**Calculated values of minimum direct gap and volume per atom for crystals of three elements**

The following table gives calculated values of the minimum direct gap and volume per atom for 13 crystals of three elements. All calculations were carried out with PBE+D3(BJ) in GPAW.

| crystal | structure | minimum direct gap (eV) | volume per atom (Å³) |
|---|---|---|---|
| InB5N6 | R32 | 3.2 | 9.972 |
| B4PN3 | R-3m | 2.7 | 10.935 |
| AlGa2P3 | P3m1 | 1.8 | 20.537 |
| CdPbO2 | P4mm | 1.7 | 17.690 |
| TaSbC2 | R3m | 1.5 | 18.036 |
| WTeSe | P-3m1 | 1.4 | 21.863 |
| WMoSe4 | Pm | 1.2 | 20.178 |
| WTeS | C2/m | 1.1 | 20.955 |
| MoTeSe | Cm | 1.0 | 21.862 |
| PdSO | R3m | 0.8 | 16.110 |
| ZnHgS2 | R3m | 0.5 | 22.493 |
| MgHgSe2 | P6_3mc | 0.4 | 27.647 |
| BiSbS3 | R3m | 0.4 | 24.480 |

Where the volume per atom was larger, the minimum direct gap was mostly smaller. This did not hold for AlGa2P3 and PdSO. The volume per atom of AlGa2P3 was larger (20.537 Å³ against 16.110 Å³), while its minimum direct gap was larger (1.8 eV against 0.8 eV). The mean minimum direct gap was 0.7 eV for the 4 crystals that contain sulfur and 1.7 eV for the others.